### Computed band gaps of crystals that contain yttrium

Here we turn to 6 crystals that contain yttrium. Their band gaps, as listed in the table, come from calculations with r2SCANh performed in VASP. The structures used here are those obtained from a preceding relaxation with LDA. Strictly speaking, the mean atomic mass is not an outcome of the calculations but a consequence of the composition given by the formula.

| crystal | band gap (eV) | mean atomic mass (u) |
|---|---|---|
| Y2O3 (P-3m1) | 5.64 | 45.2 |
| YAl3N4 (Pmmm) | 2.82 | 28.2 |
| Y3InN4 (Cmmm) | 1.91 | 54.7 |
| YAlIn2N4 (P2/m) | 1.59 | 50.2 |
| YSc2AlN4 (P2/m) | 1.26 | 32.7 |
| YSc2AlN4 (Pmmm) | 1.14 | 32.7 |

No crystal in the table exceeds Y2O3 in band gap (5.64 eV), and none falls below YSc2AlN4 (Pmmm) (1.14 eV). Ordering the crystals by band gap does not bring any clear order into their values of mean atomic mass.